Below are effective hole mass, effective electron mass and minimum direct gap of 13 crystals of three elements, all computed with PBE in GPAW 26.7.0.

\begin{tabular}{lrrr}
\hline
crystal & hole mass (mₑ) & electron mass (mₑ) & minimum direct gap (eV) \\
\hline
Ca5As3H (P6\_3/mcm) & 0.193 & 0.94 & 0.57 \\
Si7GeSn2 (Cm) & 0.153 & 0.27 & 0.59 \\
Cd6SeS5 (P3m1) & 0.356 & 0.10 & 0.70 \\
Pb4Te3Se (P3m1) & 0.368 & 0.29 & 1.00 \\
GaAl3As4 (Pm) & 0.212 & 0.10 & 1.05 \\
KSbSe2 (P2/c) & 1.401 & 0.39 & 1.26 \\
ZnHg2S3 (C2) & 0.833 & 0.46 & 1.58 \\
KInS2 (R-3m) & 0.719 & 0.21 & 2.03 \\
Na4SnS4 (P-42\_1c) & 1.066 & 0.32 & 2.07 \\
HfSi5C6 (R3) & 1.123 & 0.46 & 2.08 \\
SnPb3F10 (Pmmm) & 1.710 & 1.33 & 2.75 \\
BaSnF4 (P2\_1) & 3.104 & 0.97 & 4.27 \\
SiP2O7 (P6\_3/m) & 1.833 & 0.62 & 5.71 \\
\hline
\end{tabular}

A larger effective hole mass tends to go with a larger minimum direct gap. KSbSe2 and KInS2 break the pattern. The effective hole mass of KSbSe2 is larger (1.401 mₑ against 0.719 mₑ), but its minimum direct gap is smaller (1.26 eV against 2.03 eV). The largest minimum direct gap belongs to SiP2O7 (5.71 eV), the smallest to Ca5As3H (0.57 eV).